This table covers 10 elemental crystals. Listed are density of states near the Fermi level and elastic constant C13, calculated at the PBEsol level with VASP 6.6.1.

| crystal | DOS within 0.2 eV of the Fermi level (states/eV per atom) | C13 (GPa) |
|---|---|---|
| Sn (P6/mmm) | 0.490 | 12.1 |
| Mg (P6_3/mmc) | 0.431 | 22.0 |
| Sb (R-3m) | 0.072 | 27.7 |
| Sc (hcp) | 1.932 | 30.0 |
| Mg (I4/mmm) | 0.432 | 35.2 |
| Al (P6_3/mmc) | 0.407 | 59.4 |
| Si (I4_1/amd) | 0.358 | 71.5 |
| Au (P6_3/mmc) | 0.295 | 142.3 |
| Pd (P6_3/mmc) | 2.166 | 153.3 |
| Au (I4/mmm) | 0.285 | 163.8 |

At the top of the density of states near the Fermi level range is Pd with 2.166 states/eV per atom. At the bottom is Sb with 0.072 states/eV per atom. No clear link between density of states near the Fermi level and elastic constant C13 appears in these data.